Calculated density, formation energy and volume per atom of crystals of space group P-3m1

For 19 crystals of space group P-3m1, the table gives density, formation energy and volume per atom. The values come from PBE+D3(BJ) calculations that I run in VASP. I include the mean atomic mass for comparison, but it comes straight from the formula, not from the calculations.

```
crystal     density (g/cm³)  mean atomic mass (u)  formation energy (eV/atom)  volume per atom (Å³)
ZnAg2SiSe4              5.8                 78.14                       -0.08                  22.3
Bi3Te2Se                8.3                160.19                       -0.23                  32.1
Bi3Te2S                 8.1                152.37                       -0.23                  31.2
Bi3Te2O                 9.0                149.69                       -0.33                  27.7
GaInTeSe                5.5                 97.78                       -0.33                  29.6
Ga2TeSe                 5.3                 86.50                       -0.40                  27.2
Pt3Se2S4                8.9                 96.82                       -0.42                  18.0
VSnSe4                  6.0                 80.92                       -0.44                  22.4
ReWSe2S2                9.0                 98.69                       -0.49                  18.3
InCuI4                  6.0                114.33                       -0.50                  31.5
TaBrN                   8.8                 91.62                       -0.55                  17.3
TiSn3Se6S2              5.5                 78.50                       -0.57                  23.7
MoTeS                   6.9                 85.20                       -0.57                  20.5
GaInS2                  4.3                 62.17                       -0.62                  23.8
ReMoS4                  6.7                 68.40                       -0.69                  17.0
TaSeS                   8.2                 97.33                       -0.99                  19.8
ZrPtS4                  5.9                 69.09                       -1.06                  19.6
Ga2CdPbO6               7.3                 55.50                       -1.33                  12.7
TaNbO4                  7.4                 56.31                       -2.28                  12.6
```

Of all the crystals here, ZnAg2SiSe4 comes out with the highest formation energy (-0.08 eV/atom), while TaNbO4 has the lowest (-2.28 eV/atom). Crystals with a higher mean atomic mass mostly have a higher formation energy as well, though not without exception. InCuI4 and ZnAg2SiSe4 go against this: InCuI4 has the higher mean atomic mass (114.33 u against 78.14 u), yet its formation energy is lower, -0.50 eV/atom against -0.08 eV/atom. The mean formation energy is -1.31 eV/atom among the crystals that contain oxygen (there are 3) and -0.51 eV/atom among the others.